## Table of density and volume per atom for crystals of space group R3m that contain sulfur

Calculations with SevenNet-0 in SevenNet 0.13.0 gave the density and volume per atom of 14 crystals of space group R3m that contain sulfur. These values are collected in the table.

| crystal | density (g/cm³) | volume per atom (Å³) |
|---|---|---|
| NaVS2 | 3.1 | 18.343 |
| Cd5TeS4 | 4.8 | 28.035 |
| MgCdS2 | 3.4 | 24.597 |
| Cu3TeS3Cl | 4.6 | 20.479 |
| ScAgS2 | 4.3 | 21.146 |
| CdHgS2 | 5.9 | 26.718 |
| MgPbS2 | 4.3 | 28.364 |
| LiAlS2 | 2.0 | 20.166 |
| GeSn4Te4S | 5.9 | 30.809 |
| Zn3CdHgS5 | 4.9 | 22.657 |
| MnHgS2 | 5.4 | 24.468 |
| In4CdAs4S | 5.2 | 29.019 |
| TiSn3TeS7 | 4.3 | 24.241 |
| Zn4CdS5 | 4.2 | 21.347 |

Where the volume per atom is larger, the density is mostly higher too. Check MgCdS2 and Cu3TeS3Cl for yourself. MgCdS2 has the larger volume per atom (24.597 Å³, against 20.479 Å³ for Cu3TeS3Cl), yet its density (3.4 g/cm³) is lower than that of Cu3TeS3Cl (4.6 g/cm³).

Another counterexample is MgPbS2 compared with Zn3CdHgS5. MgPbS2 has the larger volume per atom (28.364 Å³ vs. 22.657 Å³). Its density is lower (4.3 g/cm³ vs. 4.9 g/cm³). The density depends only on mass and volume per atom. It is the mean atomic mass divided by the volume per atom. In u and Å³, the factor 1.6605 turns this into g/cm³. With 24.597 Å³ and 24.468 Å³, the volume per atom of MgCdS2 and MnHgS2 is nearly the same. The density of MgCdS2 is 3.4 g/cm³, that of MnHgS2 is 5.4 g/cm³.